# Poisson's ratio, shear modulus, lattice thermal conductivity at 300 K and bulk modulus of crystals of space group Cm that contain arsenic

Here we have 6 crystals of space group Cm that contain arsenic, and for each one the table lists the Poisson's ratio, shear modulus, lattice thermal conductivity at 300 K and bulk modulus, all calculated with PBEsol in VASP.

| crystal | Poisson's ratio | shear modulus (GPa) | lattice thermal conductivity at 300 K (W/(m K)) | bulk modulus (GPa) |
|---|---|---|---|---|
| AlIn2BiAs2 | 0.30 | 24 | 5 | 51 |
| AlIn2SbAs2 | 0.29 | 27 | 11 | 55 |
| Al2InAsP2 | 0.28 | 39 | 22 | 75 |
| Al2GaSb2As | 0.27 | 33 | 24 | 58 |
| Al2GaAsP2 | 0.26 | 45 | 32 | 81 |
| AlGa2AsP2 | 0.25 | 47 | 30 | 80 |

Nothing in the table has a Poisson's ratio above that of AlIn2BiAs2, 0.30, or below that of AlGa2AsP2, 0.25. As a rough rule in this table, a higher lattice thermal conductivity at 300 K goes along with a lower Poisson's ratio, with some exceptions.

One exception is Al2GaAsP2 against AlGa2AsP2: Al2GaAsP2 has the higher lattice thermal conductivity at 300 K (32 W/(m K) against 30 W/(m K)), yet its Poisson's ratio is higher, 0.26 against 0.25. On average, the 3 crystals that contain indium come to a Poisson's ratio of 0.29, while the remaining crystals average 0.26.